**Films that contain sodium and their calculated minimum direct gap and ionisation energy**

Calculated values of the minimum direct gap and ionisation energy are reported for 9 films that contain sodium. All calculations were performed with GPAW 26.7.0 at the r2SCAN level. Prior to these calculations, all structures were relaxed with PBEsol.

| crystal | crystal structure | film | minimum direct gap (eV) | ionisation energy (eV) |
|---|---|---|---|---|
| K2NaF3(110) | – | 11 Å, Na at the surface | 5.49 | 6.628 |
| NaBH4(001) | P4_2/nmc | 8.7 Å | 6.55 | 7.077 |
| Na3Li2Zn5Sb5(100) | – | 11 Å, Li at the surface | 0.36 | 4.294 |
| Na3YCl6(11-20) | R-3 | 10.5 Å | 5.03 | 7.319 |
| NaLiGa2Te4(100) | I-4 | 13.5 Å | 1.85 | 5.543 |
| NaInI2(010) | – | 12 Å, Na at the surface | 1.72 | 4.079 |
| NaH(001) | rock salt | 21.6 Å | 4.29 | 4.414 |
| NaI(110) | rock salt | 11.3 Å | 3.93 | 5.796 |
| KNaH2(001) | – | 11 Å, Na at the surface | 3.96 | 4.608 |

As a general tendency, crystals whose ionisation energy is higher also have a larger minimum direct gap. An exception is provided by NaLiGa2Te4(100) and NaH(001): NaLiGa2Te4(100) has the higher ionisation energy (5.543 eV against 4.414 eV), yet its minimum direct gap is smaller (1.85 eV against 4.29 eV). The mean minimum direct gap is 4.93 eV for the 3 members that contain hydrogen and 3.06 eV for the remainder of the set. Among the crystals listed, NaBH4(001) exhibits the largest minimum direct gap, at 6.55 eV, while Na3Li2Zn5Sb5(100) exhibits the smallest, at 0.36 eV.